Table of density of states near the Fermi level and defect formation energy, silicon vacancies

This table holds calculated density of states near the Fermi level and defect formation energy for 19 silicon vacancies. The calculations used PBEsol as implemented in GPAW.

```json
[
  {"crystal": "TaSiC2", "crystal structure": "P3m1", "defect": "Si vacancy (site 4 of 4), cell of 47 atoms", "DOS within 0.4 eV of the Fermi level (states/eV per atom)": 0.33, "defect formation energy (eV)": 7.215},
  {"crystal": "WSiC2", "crystal structure": "P6_3mc", "defect": "Si vacancy, cell of 31 atoms", "DOS within 0.4 eV of the Fermi level (states/eV per atom)": 0.35, "defect formation energy (eV)": 4.088},
  {"crystal": "W3MoSi8", "crystal structure": "P2/m", "defect": "Si vacancy (site 1 of 4), cell of 23 atoms", "DOS within 0.4 eV of the Fermi level (states/eV per atom)": 0.36, "defect formation energy (eV)": 3.057},
  {"crystal": "WMoSi4", "crystal structure": "C2/m", "defect": "Si vacancy (next to 3 Mo, 5 Si and 2 W), cell of 35 atoms", "DOS within 0.4 eV of the Fermi level (states/eV per atom)": 0.30, "defect formation energy (eV)": 2.982},
  {"crystal": "HfTi3Si4", "crystal structure": "Pm", "defect": "Si vacancy (site 1 of 4), cell of 31 atoms", "DOS within 0.4 eV of the Fermi level (states/eV per atom)": 0.52, "defect formation energy (eV)": 2.942},
  {"crystal": "Si2GeSn", "crystal structure": "P-6m2", "defect": "Si vacancy (next to 4 Si), cell of 31 atoms", "DOS within 0.4 eV of the Fermi level (states/eV per atom)": 0.19, "defect formation energy (eV)": 2.767},
  {"crystal": "HfTiSi4", "crystal structure": "F222", "defect": "Si vacancy (10-fold site), cell of 35 atoms", "DOS within 0.4 eV of the Fermi level (states/eV per atom)": 0.42, "defect formation energy (eV)": 2.699},
  {"crystal": "ZrTiSi4", "crystal structure": "P2/c", "defect": "Si vacancy (next to 5 Si, 1 Ti and 4 Zr), cell of 35 atoms", "DOS within 0.4 eV of the Fermi level (states/eV per atom)": 0.44, "defect formation energy (eV)": 2.602},
  {"crystal": "Co2NiSi6", "crystal structure": "P-3m1", "defect": "Si vacancy (next to 3 Co, 1 Ni and 6 Si), cell of 35 atoms", "DOS within 0.4 eV of the Fermi level (states/eV per atom)": 0.30, "defect formation energy (eV)": 2.507},
  {"crystal": "Si4Ge5Sn", "crystal structure": "R3m", "defect": "Si vacancy (site 2 of 4), cell of 29 atoms", "DOS within 0.4 eV of the Fermi level (states/eV per atom)": 0.21, "defect formation energy (eV)": 2.478},
  {"crystal": "WMoSi2Ge2", "crystal structure": "P4mm", "defect": "Si vacancy (next to 5 Ge, 4 Mo and 1 W), cell of 23 atoms", "DOS within 0.4 eV of the Fermi level (states/eV per atom)": 0.37, "defect formation energy (eV)": 2.390},
  {"crystal": "Hf2Si2PI", "crystal structure": "P4mm", "defect": "Si vacancy, cell of 23 atoms", "DOS within 0.4 eV of the Fermi level (states/eV per atom)": 0.32, "defect formation energy (eV)": 2.342},
  {"crystal": "TaSiAs", "crystal structure": "P4/nmm", "defect": "Si vacancy, cell of 23 atoms", "DOS within 0.4 eV of the Fermi level (states/eV per atom)": 0.32, "defect formation energy (eV)": 2.267},
  {"crystal": "Ti8Si7Ge", "crystal structure": "C2/m", "defect": "Si vacancy (site 1 of 5), cell of 31 atoms", "DOS within 0.4 eV of the Fermi level (states/eV per atom)": 0.68, "defect formation energy (eV)": 2.213},
  {"crystal": "WMoSiC", "crystal structure": "P3m1", "defect": "Si vacancy, cell of 35 atoms", "DOS within 0.4 eV of the Fermi level (states/eV per atom)": 0.48, "defect formation energy (eV)": 1.672},
  {"crystal": "Sr5Si3", "crystal structure": "I4/mcm", "defect": "Si vacancy (8-fold site), cell of 31 atoms", "DOS within 0.4 eV of the Fermi level (states/eV per atom)": 0.49, "defect formation energy (eV)": 1.571},
  {"crystal": "Si", "crystal structure": "I4_1/amd", "defect": "Si vacancy, cell of 31 atoms", "DOS within 0.4 eV of the Fermi level (states/eV per atom)": 0.37, "defect formation energy (eV)": 1.113},
  {"crystal": "Si5GeSn2", "crystal structure": "R3m", "defect": "Si vacancy (next to 4 Sn), cell of 31 atoms", "DOS within 0.4 eV of the Fermi level (states/eV per atom)": 0.19, "defect formation energy (eV)": 1.049},
  {"crystal": "SiGe2Sn", "crystal structure": "R3m", "defect": "Si vacancy, cell of 27 atoms", "DOS within 0.4 eV of the Fermi level (states/eV per atom)": 0.22, "defect formation energy (eV)": 0.837}
]
```

The defect formation energy of the Si vacancy in WMoSi4 and of the Si vacancy in HfTi3Si4 is almost equal, 2.982 eV against 2.942 eV. The density of states near the Fermi level is not: 0.30 states/eV per atom against 0.52 states/eV per atom. Sorting by the defect formation energy gives no recognizable order in the density of states near the Fermi level. Of the listed crystals, 4 contain tin. Their mean density of states near the Fermi level is 0.20 states/eV per atom, against 0.40 states/eV per atom for the remainder. Defect energies are for neutral defects and for atoms exchanged with the pure elements.